Maximum zone-centre phonon frequency without LO shift, elastic constant C11 and transverse speed of sound across crystals that contain indium

I calculated the maximum zone-centre phonon frequency without LO shift, elastic constant C11 and transverse speed of sound for 11 crystals that contain indium with SevenNet-l3i5, using SevenNet 0.13.0, and put the results in the table below.

| crystal | structure | max. phonon at Γ, no LO shift (cm⁻¹) | C11 (GPa) | transverse speed of sound (km/s) |
|---|---|---|---|---|
| AlIn4N5 | R-3m | 642.27 | 292 | 3.31 |
| InFeO3 | R3c | 610.54 | 276 | 3.14 |
| ScInO3 | R-3c | 602.70 | 248 | 3.10 |
| GaIn2BiO6 | R3 | 565.09 | 242 | 2.59 |
| ScIn5N6 | R3 | 550.39 | 193 | 2.75 |
| Zr3InN4 | Pm-3m | 412.24 | 423 | 3.63 |
| GaInP2 | P-4m2 | 334.70 | 117 | 2.95 |
| InP | zinc blende | 330.77 | 107 | 2.87 |
| InAs | zinc blende | 196.79 | 71 | 2.00 |
| InSb | zinc blende | 153.57 | 49 | 1.49 |
| In3Te2S | P-3m1 | 118.70 | 64 | 1.60 |

As a rule, a higher transverse speed of sound goes along with a higher elastic constant C11 in this table, though it doesn't hold for every pair. GaInP2 and GaIn2BiO6 go against it. The transverse speed of sound of GaInP2 is higher than that of GaIn2BiO6 (2.95 km/s and 2.59 km/s), but the elastic constant C11 of GaInP2 is lower: 117 GPa compared with 242 GPa. Going down the group in InP 107 GPa, InAs 71 GPa, InSb 49 GPa, the elastic constant C11 falls with each step.